Below you'll find densities of states near the Fermi level of 14 crystals of four elements, as calculated with PBEsol in CP2K 2026.2. All calculations start from structures already relaxed with PBE. Mean atomic mass in the table comes from the formula, not from the calculations.

```
crystal             DOS within 0.2 eV of the Fermi level (states/eV per atom)  mean atomic mass (u)
LuYBiAs (R3m)                                                           0.190                   137
Ca2VRhO6 (P4/mmm)                                                       0.457                    33
Nb4WCN4 (R3m)                                                           0.426                    62
La2ScTiO6 (P4/mmm)                                                      0.334                    47
BaZrIn3Sn3 (P4mm)                                                       0.596                   116
LaV2AgO6 (P4/mmm)                                                       0.289                    44
PtIrRu2Si4 (Pm)                                                         0.249                    88
BaSrRu2O6 (P4/mmm)                                                      1.077                    52
TaVSiC (R3m)                                                            0.885                    68
ZnCuSn2O4 (P4mm)                                                        0.417                    54
Nb4MoCN4 (R3m)                                                          0.446                    54
La2MnAlO6 (R-3)                                                         0.299                    46
Ba2MoPbO6 (P4/mmm)                                                      0.413                    67
CoPtRu2Si4 (Pm)                                                         0.357                    71
```

- No clear trend links density of states near the Fermi level to mean atomic mass in this set.
- The highest density of states near the Fermi level in the table belongs to BaSrRu2O6 at 1.077 states/eV per atom, and the lowest to LuYBiAs at 0.190 states/eV per atom.
- The 3 crystals that contain barium have a mean density of states near the Fermi level of 0.695 states/eV per atom, the others one of 0.395 states/eV per atom.